Listed below are the minimum direct gap, density and volume per atom of 12 crystals of space group P4/mmm. The values were calculated with the unnamed code at the r2SCAN level. The values of the mean atomic mass are derived from the composition alone and are not results of the calculations.

| crystal | minimum direct gap (eV) | density (g/cm³) | volume per atom (Å³) | mean atomic mass (u) |
|---|---|---|---|---|
| NaTa3Zn2O10 | 1.266 | 6.4 | 13.863 | 54 |
| LaYSc2O6 | 3.064 | 5.3 | 12.957 | 41 |
| KTi2AlO6 | 1.973 | 3.8 | 11.174 | 26 |
| ZrAl2PbO6 | 3.060 | 7.3 | 10.178 | 45 |
| BaZr2PbO6 | 3.915 | 7.1 | 14.633 | 62 |
| Mg2ZrTiO6 | 1.717 | 3.8 | 12.418 | 28 |
| ZrHfSn2O6 | 2.115 | 7.1 | 14.130 | 60 |
| HfAl2SnO6 | 2.550 | 7.4 | 10.025 | 45 |
| Ca3BN3 | 0.897 | 2.8 | 14.577 | 25 |
| Cd2AgCCl | 1.034 | 6.9 | 18.431 | 76 |
| WTeO6 | 1.368 | 6.3 | 13.456 | 51 |
| SrTiAl2O6 | 1.023 | 4.8 | 9.805 | 29 |

Crystals with a higher density tend to show a higher mean atomic mass as well. One counterexample is found in HfAl2SnO6, whose density is higher than that of Cd2AgCCl (7.4 g/cm³ against 6.9 g/cm³) while its mean atomic mass is lower (45 u against 76 u).

Although the atoms of Cd2AgCCl are heavier than those of HfAl2SnO6, a lower density is obtained for Cd2AgCCl, because they take up more room (18.431 Å³ against 10.025 Å³ per atom). For the 3 crystals that contain titanium, the density averages 4.1 g/cm³, against 6.3 g/cm³ for all other entries. The upper end of the density range is occupied by HfAl2SnO6 (7.4 g/cm³) and the lower end by Ca3BN3 (2.8 g/cm³).